# Notes on lattice parameter c and lattice parameter b of crystals of space group P2_1/m that contain nitrogen

I used UPET with PET-OMat-S to calculate the lattice parameter c and lattice parameter b of the 12 crystals of space group P2_1/m that contain nitrogen in this table.

\begin{tabular}{lrr}
\hline
crystal & c (Å) & b (Å) \\
\hline
Sc3BN4 & 11.0079 & 3.002 \\
Ta4CN & 10.7518 & 3.105 \\
Sc3AlN4 & 10.3471 & 3.123 \\
BaTeCNCl & 10.1056 & 4.647 \\
Hf3TiN4 & 8.9525 & 3.173 \\
Zr3CN2 & 8.0261 & 3.280 \\
HfSi2N4 & 7.9371 & 3.066 \\
Hf3CN2 & 7.9189 & 3.236 \\
Zr2HfN3 & 7.9168 & 3.231 \\
TaNb2N3 & 7.7134 & 3.082 \\
Ti3CN2 & 7.4129 & 3.027 \\
Nb2Cr2CN & 7.2240 & 3.099 \\
\hline
\end{tabular}

I get the largest lattice parameter c for Sc3BN4, at 11.0079 Å, and the smallest lattice parameter c for Nb2Cr2CN, at 7.2240 Å. Set side by side, the lattice parameters b and lattice parameters c of these crystals show no clear pattern.